For 13 crystals that contain oxygen, the band gap and formation energy given here come from PBEsol calculations run in Quantum ESPRESSO 7.5.

```
crystal,structure,band gap (eV),formation energy (eV/atom)
Li2Mg2CO,R3m,0.0,-0.623
ZnPtO2,R-3m,0.0,-0.827
LiPb2BiO6,R3,0.8,-1.096
SrCaCu3O5,Imm2,0.0,-1.524
AlGa2Cu3O6,C2/m,1.3,-1.624
TaNbAg2O6,R32,1.4,-1.963
TaMoO4,P-42_1m,0.0,-2.358
ZrSiGeSnO8,I-4m2,2.9,-2.414
ZrAl2PbO6,I-42m,1.9,-2.648
LiTaO3,P4/mbm,2.4,-2.687
La2TiFeO6,P4/mmm,0.0,-2.929
TiSiO4,Pmc2_1,3.7,-2.945
ScHf2AlO7,C2,4.0,-3.391
```

Where the formation energy is higher, the band gap is mostly smaller. Compare TaNbAg2O6 with La2TiFeO6: the formation energy is -1.963 eV/atom against -2.929 eV/atom, while the band gap is 1.4 eV against 0.0 eV, so the band gap of TaNbAg2O6 is larger despite its higher formation energy.

With PBEsol, calculated band gaps usually fall short of measured ones.